### Median optical transition energies in crystals that contain tellurium

For this comparison I took 16 crystals that contain tellurium and calculated their median optical transition energies with r2SCAN, using VASP 6.6.1. No calculation lies behind the mean atomic mass. The formula fixes it.

| crystal | structure | mean atomic mass (u) | median optical transition energy (eV) |
|---|---|---|---|
| Pb3Te2Se | I4/mmm | 159.3 | 2.42 |
| SnTe | rock salt | 123.2 | 1.43 |
| In2Te3 | I4_1md | 122.5 | 4.41 |
| InTe | I4/mcm | 121.2 | 3.22 |
| CdTe | P3_121 | 120.0 | 3.68 |
| Ge3PbTe4 | R3m | 116.9 | 2.37 |
| CdCu2SiTe4 | Aem2 | 97.2 | 3.42 |
| Ge3Te2Se | I4/mmm | 92.0 | 1.29 |
| Bi2TeO6 | Cmce | 71.3 | 7.38 |
| Zn3Cd2TeS4 | R3m | 67.7 | 5.52 |
| Ga2TeS2 | I4_1md | 66.2 | 5.64 |
| Al3GaTe2Se2S2 | P1 | 62.8 | 5.89 |
| Al2TeSeS | Cc | 58.5 | 6.06 |
| AlGaTeS2 | Pmm2 | 57.7 | 5.95 |
| CuTeCN | P6_3mc | 54.3 | 4.86 |
| TeO2 | P4_12_12 | 53.2 | 6.50 |

The median optical transition energy and the mean atomic mass largely move against each other: the higher the one, the lower the other, as a rule. Bi2TeO6 and CuTeCN break the pattern. With 7.38 eV, Bi2TeO6 has the higher median optical transition energy (against 4.86 eV for CuTeCN), while its mean atomic mass of 71.3 u is higher than the 54.3 u of CuTeCN.